Lattice parameter c and mean nearest-neighbour distance in crystals of space group Cm that contain phosphorus

For 12 crystals of space group Cm that contain phosphorus, the lattice parameter c and mean nearest-neighbour distance given below were obtained from CHGNet 0.3.0 calculations performed in the chgnet package.

\begin{tabular}{lrr}
\hline
crystal & c (Å) & mean nearest-neighbour distance (Å) \\
\hline
AlGa4As4P & 9.8865 & 2.43 \\
AlGa2P3 & 9.2673 & 2.38 \\
Bi3SbPClO4 & 8.0018 & 2.32 \\
In2AsP & 7.4316 & 2.60 \\
AlIn3As2P2 & 7.4074 & 2.50 \\
Al6Sb3As2P & 7.3164 & 2.48 \\
AlIn3P4 & 7.1103 & 2.47 \\
GaIn3P4 & 7.0884 & 2.47 \\
AlGaIn2P4 & 6.9796 & 2.43 \\
Al4SbP3 & 6.9082 & 2.41 \\
TaNb3AsP3 & 6.7286 & 2.55 \\
Al2GaP3 & 6.3732 & 2.38 \\
\hline
\end{tabular}

The table reveals no consistent connection between lattice parameter c and mean nearest-neighbour distance. With 9.8865 Å, AlGa4As4P shows the largest lattice parameter c of the crystals listed, whereas Al2GaP3 shows the smallest lattice parameter c, 6.3732 Å.